# Computed lattice parameter a and net spin moment per atom of selected crystals of space group P-6m2 that contain germanium

The table below lists the lattice parameter a and net spin moment per atom of 6 crystals of space group P-6m2 that contain germanium, calculated with PBE+U in VASP.

| crystal | a (Å) | net moment per atom (μB) |
|---|---|---|
| Eu5Ge5Pb | 5.79 | 3.23 |
| EuRh6Si3Ge | 7.11 | 0.63 |
| EuGa3Ru6Ge | 7.13 | 0.55 |
| EuRh6Ge4 | 7.24 | 0.63 |
| EuIr6Ge4 | 7.25 | 0.63 |
| GdHg3Rh3Ge4 | 7.85 | 0.65 |

The lattice parameter a ranges from 5.79 Å for Eu5Ge5Pb to 7.85 Å for GdHg3Rh3Ge4. No clear connection between the net spin moment per atom and the lattice parameter a can be seen among these crystals. Averaged over the 3 crystals that contain rhodium, the lattice parameter a is 7.40 Å, compared with 6.72 Å for the rest.